Defect formation energy and outward shift of the neighbours of strontium vacancies

Here we have 10 strontium vacancies. For each one, the defect formation energy and outward shift of the neighbours were calculated with MACE-MPA-0 in MACE 0.3.16.

\begin{tabular}{lrrrr}
\hline
crystal & crystal structure & defect & defect formation energy (eV) & mean outward shift of neighbours (Å) \\
\hline
Sr5Al9 & R-3m & Sr vacancy (18-fold site), cell of 27 atoms & 1.7 & 0.03 \\
Sr3P4 & Fdd2 & Sr vacancy (site 2 of 2), cell of 27 atoms & 0.8 & 0.00 \\
Sr2HfTiO6 & I4/m & Sr vacancy, cell of 29 atoms & 8.0 & 0.07 \\
SrCaTi2O6 & I-42m & Sr vacancy, cell of 39 atoms & 7.5 & 0.07 \\
Sr3AlO & Pm-3m & Sr vacancy, cell of 39 atoms & 1.5 & 0.16 \\
Sr4SnO6 & R-3c & Sr vacancy (6-fold site), cell of 43 atoms & 5.2 & 0.13 \\
SrGeO3 & cubic perovskite & Sr vacancy, cell of 39 atoms & 8.2 & 0.10 \\
Sr2LaRuO6 & R-3 & Sr vacancy, cell of 29 atoms & 5.8 & 0.20 \\
Sr2Ca2Sb2O & Imm2 & Sr vacancy (10-fold site), cell of 34 atoms & 2.7 & 0.05 \\
Sr6BiSbN2 & Fm-3m & Sr vacancy, cell of 29 atoms & 2.4 & 0.24 \\
\hline
\end{tabular}

Put the defect formation energy next to the outward shift of the neighbours. No clear pattern shows up in this set. In the table, the Sr vacancy in Sr6BiSbN2 has the largest outward shift of the neighbours. That value is 0.24 Å. At the other end sits the Sr vacancy in Sr3P4, with 0.00 Å. All defects are taken as neutral. The energies refer to atoms exchanged with the pure elements.